# Surface energy and work function of films that contain zirconium

For 12 films that contain zirconium, we calculated the surface energy and work function with PBEsol, using Quantum ESPRESSO. The results are collected in the following table.

| crystal | crystal structure | film | surface energy (J/m²) | work function (eV) |
|---|---|---|---|---|
| ZrHfSe4(11-20) | R-3m | 9.9 Å | 0.02 | 4.94 |
| ZrRu(110) | CsCl type | 13.7 Å | 2.33 | 4.24 |
| ZrGe2(001) | Cmcm | 5.7 Å | 1.54 | 4.21 |
| Zr2AlN(10-10) | P6_3/mmc | 5.6 Å | 2.17 | 4.11 |
| MgZr3(111) | Cu3Au type | 10.2 Å | 1.61 | 4.08 |
| ZrTiSi2Ge2(100) | C2 | 8.7 Å | 1.66 | 4.08 |
| ZrNbP(001) | Pnma | 16.5 Å | 2.28 | 4.01 |
| Zr2HfNbN4(11-20) | P-6m2 | 7.7 Å | 2.72 | 3.93 |
| Zr5HfAgAu2(100) | Fmm2 | 6.9 Å | 1.85 | 3.88 |
| ZrMoN2(11-20) | P-6m2 | 8.8 Å | 2.29 | 3.84 |
| Zr3HfN4(11-20) | P-6m2 | 6.3 Å | 2.76 | 3.82 |
| Zr2N(001) | rutile | 6.5 Å | 2.45 | 3.12 |

On the whole, a higher surface energy tends to come with a smaller work function. This does not hold for ZrRu(110) and Zr5HfAgAu2(100). The surface energy of ZrRu(110) is higher (2.33 J/m² against 1.85 J/m²), but its work function of 4.24 eV is larger than the 3.88 eV of Zr5HfAgAu2(100).